**Calculated volume per atom and density for crystals of space group R-3**

Below are volume per atom and density of 9 crystals of space group R-3. None of the values is measured. They were computed in SevenNet 0.13.0 with SevenNet-l3i5. The mean atomic mass is not a calculated result. It follows from the formula.

```
crystal     volume per atom (Å³)  density (g/cm³)  mean atomic mass (u)
Li16Sb2N8O                  10.0            2.975                  17.9
CsAsF6                      19.3            3.463                  40.2
Li2NbOsS6                   17.9            4.551                  48.9
Sc2SnPbO6                   14.6            5.834                  51.2
Pr2TiAlO6                   11.6            6.458                  45.3
La2CdSiO6                   12.8            6.692                  51.4
NiMo6Te8                    23.3            7.866                 110.3
Ni5AuSn6                    18.4            9.062                 100.2
Zr3Hf3AlGe                  20.2            9.351                 113.6
```

NiMo6Te8 has the largest volume per atom in the table: 23.3 Å³. Li16Sb2N8O has the smallest: 10.0 Å³. The volume per atom and the mean atomic mass tend to rise together. Crystals with a larger volume per atom mostly have a higher mean atomic mass. CsAsF6 goes against this trend. Its volume per atom is larger than that of La2CdSiO6, 19.3 Å³ against 12.8 Å³. Yet its mean atomic mass is lower, 40.2 u against 51.4 u. Mean volume per atom: 12.2 Å³ for the 4 crystals that contain oxygen, 19.8 Å³ for all others.

Not all of these crystals are known to be makeable. The calculations do not settle this. Some exist only on paper.